For 6 crystals that contain tellurium, we calculated effective hole mass, band gap and effective electron mass with PBEsol in Quantum ESPRESSO 7.5. The results are in the table.

<table>
<tr><th>crystal</th><th>hole mass (mₑ)</th><th>band gap (eV)</th><th>electron mass (mₑ)</th></tr>
<tr><td>MgZn5Te6 (P3m1)</td><td>0.240</td><td>1.27</td><td>0.09</td></tr>
<tr><td>Mg5Te4S (R3m)</td><td>0.472</td><td>1.80</td><td>0.22</td></tr>
<tr><td>SrMgTe2 (R-3m)</td><td>0.290</td><td>1.61</td><td>0.36</td></tr>
<tr><td>MgZn3Hg2Te6 (Cm)</td><td>0.128</td><td>0.38</td><td>0.05</td></tr>
<tr><td>KHgTe (C2/m)</td><td>0.723</td><td>0.42</td><td>0.17</td></tr>
<tr><td>ZnTe (R3m)</td><td>0.198</td><td>1.26</td><td>0.09</td></tr>
</table>

Crystals with a larger effective electron mass mostly have a larger band gap as well. Not all crystals follow this. KHgTe has a larger effective electron mass than MgZn5Te6, 0.17 mₑ against 0.09 mₑ. Its band gap, 0.42 eV, is still smaller than the 1.27 eV of MgZn5Te6.